We look at 9 crystals that contain calcium. The table gives their band gap and volume per atom. The values were calculated in the unnamed code with r2SCAN+D4.

```
crystal           band gap (eV)  volume per atom (Å³)
CaCdF4 (P4/mmm)             5.0                13.147
CaMgO4 (P2_1/c)             4.2                10.995
CaMg5N4 (C2)                1.7                12.797
Ca2MgN2 (Cc)                1.4                15.979
Ca3N2 (R-3c)                1.2                17.953
Ca4InAuN2 (Amm2)            0.0                20.734
SrCaO4 (C2/m)               3.6                13.436
CaBeO4 (P2_1/c)             2.8                 9.329
Ca3Mg3N4 (C2)               1.2                14.980
```

- The band gap ranges from 0.0 eV for Ca4InAuN2 to 5.0 eV for CaCdF4.
- Sort the crystals by band gap. The volume per atom then mostly falls. So a larger band gap tends to mean a smaller volume per atom.
- Compare CaCdF4 and CaBeO4. The band gap is larger for CaCdF4, 5.0 eV against 2.8 eV. Still, the volume per atom of CaCdF4 is larger, 13.147 Å³ against 9.329 Å³.
- 5 crystals in the table contain nitrogen. Their mean band gap is 1.1 eV. The other crystals have a mean band gap of 3.9 eV.